## A comparison of mean nearest-neighbour distance, energy above the bulk and work function across sheets that contain selenium

Calculations with rev-vdW-DF2 in VASP 6.6.1 provide the mean nearest-neighbour distance, energy above the bulk and work function of the 11 sheets that contain selenium shown in the table below.

| crystal | form | mean nearest-neighbour distance (Å) | energy above the bulk (J/m²) | work function (eV) |
|---|---|---|---|---|
| CuSe | 3 layers | 2.44 | 0.56 | 5.8 |
| TaSnSeS3 | 2 layers | 2.49 | 0.33 | 5.6 |
| ReMoSe4 | 2 layers | 2.52 | 0.40 | 4.5 |
| TiSe2 | 3 layers | 2.55 | 0.41 | 5.6 |
| GeSe2 | 2 layers | 2.59 | 0.32 | 5.8 |
| NbSe2 | 3 layers | 2.61 | 0.45 | 5.8 |
| NbSbSe4 | single layer | 2.61 | 0.30 | 5.5 |
| PtTeSe | 2 layers | 2.61 | 0.60 | 5.3 |
| Ga2TeSe2 | 3 layers | 2.61 | 0.30 | 5.5 |
| ZrSnSe4 | single layer | 2.71 | 0.31 | 6.1 |
| ZrHfTe2Se2 | single layer | 2.75 | 0.35 | 5.1 |

The work function is largest for ZrSnSe4, at 6.1 eV, and smallest for ReMoSe4, at 4.5 eV. In these data, knowledge of the mean nearest-neighbour distance gives little indication of the work function.